A table of crystals with the cubic perovskite structure with lattice parameter a and formation energy

The table below has 9 crystals with the cubic perovskite structure in it. The columns are lattice parameter a and formation energy. None of it is measured. It all comes from AM05 runs in SIESTA 5.4.2.

```
crystal  a (Å)  formation energy (eV/atom)
LaAlO3    3.78                       −3.35
CaTiO3    3.85                       −3.30
BaNbO3    4.09                       −2.97
PbZrO3    4.16                       −2.48
PbTiO3    3.94                       −2.37
TiSnO3    3.91                       −2.28
SnPbO3    4.11                       −1.28
CsSnI3    6.18                       −1.26
CsGeI3    5.90                       −1.17
```

Which crystal has the highest formation energy? That's CsGeI3, at −1.17 eV/atom. The lowest belongs to LaAlO3, at −3.35 eV/atom. Put the lattice parameter a next to the formation energy. Mostly, when one goes up, so does the other. But look at BaNbO3 and TiSnO3. BaNbO3 has the larger lattice parameter a, 4.09 Å against 3.91 Å. Yet its formation energy is lower: −2.97 eV/atom against −2.28 eV/atom.